Table of electron affinity, mean nearest-neighbour distance and surface energy, films with (001) faces

For 9 films with (001) faces, the electron affinity, mean nearest-neighbour distance and surface energy were calculated with r2SCAN in GPAW. The values are given below.

```json
[
  {"crystal": "CsI(001)", "crystal structure": "rock salt", "film": "15.6 Å", "electron affinity (eV)": 1.163, "mean nearest-neighbour distance (Å)": 3.861, "surface energy (J/m²)": 0.080},
  {"crystal": "SrTe(001)", "crystal structure": "rock salt", "film": "13.4 Å", "electron affinity (eV)": 2.442, "mean nearest-neighbour distance (Å)": 3.318, "surface energy (J/m²)": 0.330},
  {"crystal": "BaSe(001)", "crystal structure": "rock salt", "film": "16.7 Å", "electron affinity (eV)": 2.149, "mean nearest-neighbour distance (Å)": 3.288, "surface energy (J/m²)": 0.339},
  {"crystal": "PbSe(001)", "crystal structure": "rock salt", "film": "12.4 Å", "electron affinity (eV)": 3.285, "mean nearest-neighbour distance (Å)": 2.852, "surface energy (J/m²)": 0.202},
  {"crystal": "NaCl(001)", "crystal structure": "rock salt", "film": "11.2 Å", "electron affinity (eV)": 1.115, "mean nearest-neighbour distance (Å)": 2.779, "surface energy (J/m²)": 0.196},
  {"crystal": "MgS(001)", "crystal structure": "rock salt", "film": "7.8 Å", "electron affinity (eV)": 2.342, "mean nearest-neighbour distance (Å)": 2.554, "surface energy (J/m²)": 0.507},
  {"crystal": "AlAs(001)", "crystal structure": "Pa-3", "film": "7.0 Å", "electron affinity (eV)": 3.815, "mean nearest-neighbour distance (Å)": 2.417, "surface energy (J/m²)": 0.377},
  {"crystal": "GaAs(001)", "crystal structure": "Pa-3", "film": "10.6 Å", "electron affinity (eV)": 4.139, "mean nearest-neighbour distance (Å)": 2.404, "surface energy (J/m²)": 0.545},
  {"crystal": "AlGaS3(001)", "crystal structure": "C2/m", "film": "20.3 Å", "electron affinity (eV)": 5.043, "mean nearest-neighbour distance (Å)": 2.281, "surface energy (J/m²)": 0.730}
]
```

Crystals with a larger mean nearest-neighbour distance mostly have a lower surface energy. SrTe(001) and NaCl(001) run against this. SrTe(001) has the larger mean nearest-neighbour distance (3.318 Å against 2.779 Å), but its surface energy, 0.330 J/m², is higher than the 0.196 J/m² of NaCl(001).